## Crystals that contain cadmium: Young's modulus, mean nearest-neighbour distance, effective electron mass and effective hole mass

For 9 crystals that contain cadmium, the Young's modulus, mean nearest-neighbour distance, effective electron mass and effective hole mass given below were obtained from r2SCAN+rVV10 calculations carried out in the unnamed code.

```
crystal        structure  Young's modulus (GPa)  mean nearest-neighbour distance (Å)  electron mass (mₑ)  hole mass (mₑ)
MgZn3Cd2Se3S3       P31m                  58.57                                2.437                0.17            0.44
Mg2Zn3CdSe3S3       P31m                  60.21                                2.428                0.19            0.52
MgZnCd2O4           Amm2                  57.95                                2.009                0.20            0.52
MgZnCd2S2O2         Amm2                  44.08                                2.114                0.20            0.51
Cr2CdS4           spinel                  89.94                                2.427                0.30            4.34
MgCdH4O4            C2/m                  86.72                                1.206                0.38            1.20
Be3CdO4            I-42m                 217.62                                1.732                0.39            2.24
CdPbI4              R-3m                  19.68                                3.118                0.45            1.07
CdCoSe2            P-4m2                  33.89                                2.603                0.97            0.38
```

No crystal in the table exceeds the Young's modulus of Be3CdO4 (217.62 GPa), and none falls below that of CdPbI4 (19.68 GPa). A higher Young's modulus is, for most entries, accompanied by a larger effective hole mass. This does not apply to every pair. MgZn3Cd2Se3S3 has a higher Young's modulus than CdPbI4 (58.57 GPa and 19.68 GPa) and nevertheless a smaller effective hole mass (0.44 mₑ and 1.07 mₑ).